Computed distance to the site's neighbours and density of states near the Fermi level for a set of point defects in crystals that contain cobalt

Listed below are 17 point defects in crystals that contain cobalt and their distance to the site's neighbours and density of states near the Fermi level, each computed in the unnamed code with HSE06.

| crystal | crystal structure | defect | mean distance to neighbours (Å) | DOS within 0.4 eV of the Fermi level (states/eV per atom) |
|---|---|---|---|---|
| CoPtO2 | R-3m | 25% Ag | 2.086 | 0.13 |
| HfCo4Ge6 | I-42m | Zn-doped, cell of 33 atoms | 2.412 | 0.35 |
| BaCo2Ge2 | I4/mmm | 10% Zn | 2.425 | 0.29 |
| FeCo2Si | Heusler | Cr-doped, cell of 32 atoms | 2.471 | 0.12 |
| Al2GaCo3 | P4/mmm | Cu-doped, cell of 24 atoms | 2.477 | 0.15 |
| CoSi2 | fluorite | 12.5% Cd | 2.488 | 0.30 |
| Ti4Co7Ge6 | Im-3m | 16.7% Sb | 2.493 | 0.58 |
| Hf4Co7Ge6 | Im-3m | Ni-doped, cell of 34 atoms | 2.501 | 0.36 |
| AlCo2Si2 | P-3m1 | Cu-doped, cell of 30 atoms | 2.503 | 0.19 |
| Co3Si | P6_3/mmc | Sb-doped, cell of 24 atoms | 2.509 | 0.51 |
| AlCo | CsCl type | In-doped, cell of 32 atoms | 2.513 | 0.25 |
| AlFeCo2 | Heusler | Mn-doped, cell of 32 atoms | 2.546 | 0.35 |
| V3Co | Pm-3n | W-doped, cell of 32 atoms | 2.694 | 0.61 |
| TiCo2 | cubic Laves | Nb-doped, cell of 24 atoms | 2.762 | 0.91 |
| ScZr3Co8 | R3m | Ti-doped, cell of 48 atoms | 2.801 | 0.78 |
| CoSn2 | I4/mcm | Sb-doped, cell of 24 atoms | 3.118 | 0.34 |
| Zr6In2Co | P-62m | Hf-doped, cell of 27 atoms | 3.217 | 0.86 |

The distances to the site's neighbours range from 2.086 Å for CoPtO2 with 25% Ag to 3.217 Å for Hf-doped Zr6In2Co. The distances to the site's neighbours roughly follow the densities of states near the Fermi level, with the larger distances to the site's neighbours found mostly among the crystals of higher density of states near the Fermi level.

This does not hold for Zn-doped HfCo4Ge6 compared with Cu-doped AlCo2Si2. With a higher density of states near the Fermi level, 0.35 states/eV per atom versus 0.19 states/eV per atom, Zn-doped HfCo4Ge6 nonetheless has a smaller distance to the site's neighbours, 2.412 Å versus 2.503 Å. Similarly, the results for Ti4Co7Ge6 with 16.7% Sb and Sb-doped CoSn2 do not fit the tendency. With 0.58 states/eV per atom and 0.34 states/eV per atom, respectively, the density of states near the Fermi level is higher for Ti4Co7Ge6 with 16.7% Sb, but the distance to the site's neighbours of Ti4Co7Ge6 with 16.7% Sb, 2.493 Å, is smaller than that of Sb-doped CoSn2, 3.118 Å.